### Crystals of four elements, computed formation energy, transverse speed of sound, elastic constant C11 and Young's modulus

Calculations with PBEsol+D3(BJ) in SIESTA were carried out for 10 crystals of four elements. The table gives the resulting formation energy, transverse speed of sound, elastic constant C11 and Young's modulus.

```
crystal     structure  formation energy (eV/atom)  transverse speed of sound (km/s)  C11 (GPa)  Young's modulus (GPa)
MgHg3Se2S2        R3m                       −0.52                              1.22       79.0                   28.5
Zn2HgTe2Se      I-4m2                       −0.18                              1.59       80.2                   44.9
Cu2HgSnSe4        I-4                       −0.14                              1.60       76.0                   46.1
MgCd3Se2S2        R3m                       −0.76                              1.75       85.0                   40.7
AlHgAsSe          R3m                       −0.32                              1.94       98.7                   64.2
Li2CdSnS4       I-42m                       −1.03                              2.04       62.7                   40.5
Zn4CdSe3S2      I-4m2                       −0.59                              2.27      112.6                   70.2
Ba2AgSbO6        I4/m                       −1.95                              2.35      211.5                  104.6
ZnAlAsSe          R3m                       −0.45                              2.66      120.3                   83.7
AlGaPN            R3m                       −0.59                              3.80      191.7                  146.7
```

There is a general tendency for the Young's modulus to be higher in crystals whose transverse speed of sound is higher. Comparing Li2CdSnS4 with Cu2HgSnSe4 gives a counterexample. The transverse speed of sound is higher for Li2CdSnS4 (2.04 km/s against 1.60 km/s), while the Young's modulus is lower (40.5 GPa against 46.1 GPa). Averaged over the 3 crystals that contain aluminium, the transverse speed of sound is 2.80 km/s. For the others the average is 1.83 km/s.